## Calculated net spin moment per atom and mean nearest-neighbour distance for crystals that contain vanadium

We calculated net spin moment per atom and mean nearest-neighbour distance for 12 crystals that contain vanadium with PBE+D3(BJ), using the unnamed code. The table gives the results.

| crystal | structure | net moment per atom (μB) | mean nearest-neighbour distance (Å) |
|---|---|---|---|
| ScVCl6 | P-31m | 0.25 | 2.3931 |
| ScVI6 | P-31m | 0.25 | 2.7752 |
| VMoSe3S | P3m1 | 0.15 | 2.4585 |
| VSeS | P-6m2 | 0.27 | 2.3960 |
| VReSe2S2 | P3m1 | 0.04 | 2.4028 |
| V2Se3S | P-3m1 | 0.28 | 2.4306 |
| ZrHf2VSe8 | P-3m1 | 0.09 | 2.6310 |
| VSnSe4 | P-3m1 | 0.18 | 2.6120 |
| VReS4 | P-3m1 | 0.10 | 2.3624 |
| ScVBr6 | P-31m | 0.25 | 2.5528 |
| VWMo2S8 | P-6m2 | 0.06 | 2.3864 |
| ScVF6 | P-31m | 0.25 | 1.9752 |

The net spin moment per atom is largest for V2Se3S, at 0.28 μB, and smallest for VReSe2S2, at 0.04 μB. No clear link between the net spin moment per atom and the mean nearest-neighbour distance appears here. Averaged over the 4 crystals that contain scandium, the net spin moment per atom is 0.25 μB. For the rest it is 0.15 μB.

Not all of these crystals are necessarily possible to make. Calculations like these do not decide this, and some exist only on paper.